### Calculated density of states at the Fermi level and mean nearest-neighbour distance of crystals of two elements

For 8 crystals of two elements, the density of states at the Fermi level and mean nearest-neighbour distance given here were obtained from PBEsol calculations carried out with the unnamed plane-wave code.

```
crystal   structure  DOS at the Fermi level (states/eV per atom)  mean nearest-neighbour distance (Å)
Ge9Pb            C2                                          0.4                                 2.66
Ti3Hg    Cu3Au type                                          1.1                                 2.88
ZrS2       fluorite                                          0.2                                 2.68
YCu5         P6/mmm                                          0.6                                 2.53
Si9Pb            C2                                          0.3                                 2.51
ScBi      rock salt                                          0.2                                 2.97
Sn9Pb            C2                                          0.5                                 3.02
GeSn           C2/m                                          0.5                                 2.73
```

No consistent pattern links the mean nearest-neighbour distance to the density of states at the Fermi level among the crystals listed. In the series Si9Pb 0.3 states/eV per atom, Ge9Pb 0.4 states/eV per atom, Sn9Pb 0.5 states/eV per atom, each step down the group brings an increase in the density of states at the Fermi level.